**Crystals that contain zirconium: formation energy, density and mean nearest-neighbour distance**

The table below lists formation energy, density and mean nearest-neighbour distance for 20 crystals that contain zirconium. All values were calculated with SevenNet-0 in SevenNet.

| crystal | structure | formation energy (eV/atom) | density (g/cm³) | mean nearest-neighbour distance (Å) |
|---|---|---|---|---|
| CaZrAl2O6 | Imm2 | -3.10 | 4.57 | 1.95 |
| Zr2HfWSi4 | Pm | -0.71 | 8.14 | 2.58 |
| Zr2HfTiO8 | I-4 | -3.33 | 6.57 | 1.99 |
| SrZrHfPbO6 | R3m | -2.92 | 7.44 | 2.16 |
| Zr6ZnNi | Pm-3 | -0.10 | 6.86 | 2.79 |
| ZrHf3O8 | I-42m | -3.49 | 9.16 | 2.06 |
| Zr2HfSiO8 | C222 | -3.13 | 5.45 | 1.94 |
| Sr2ZrNbO6 | I4/m | -3.00 | 5.41 | 2.18 |
| NaYZr2O6 | Amm2 | -3.06 | 4.46 | 2.11 |
| MgZrAl2O6 | Imm2 | -2.98 | 4.51 | 1.93 |
| Ba3Zr2TiO9 | P4/mmm | -3.21 | 5.92 | 2.23 |
| ZrHf2Si3O12 | P1 | -3.05 | 4.10 | 1.72 |
| Zr2SeN | R-3m | -1.46 | 7.02 | 2.44 |
| ZrO2 | Pca2_1 | -3.35 | 5.79 | 2.11 |
| Zr2SiN4 | R3m | -1.18 | 5.22 | 1.89 |
| Zr2HfSiO8 | Amm2 | -3.03 | 6.30 | 1.93 |
| ZrHfRe2Si2 | P-62m | -0.77 | 11.99 | 2.59 |
| Sr3Zr2HfO9 | Cmmm | -3.28 | 5.82 | 2.24 |
| ZrHfN2 | C2/m | -1.72 | 10.31 | 2.27 |
| Zr3NbC4 | R-3m | -0.80 | 6.78 | 2.32 |

The largest mean nearest-neighbour distance belongs to Zr6ZnNi, with 2.79 Å. The smallest belongs to ZrHf2Si3O12, with 1.72 Å. Crystals with a higher density mostly have a larger mean nearest-neighbour distance as well. It is a tendency, not a strict rule. Against this, ZrHf3O8 has a higher density than Sr3Zr2HfO9 (9.16 g/cm³ against 5.82 g/cm³). Its mean nearest-neighbour distance, 2.06 Å, is smaller than that of Sr3Zr2HfO9, 2.24 Å.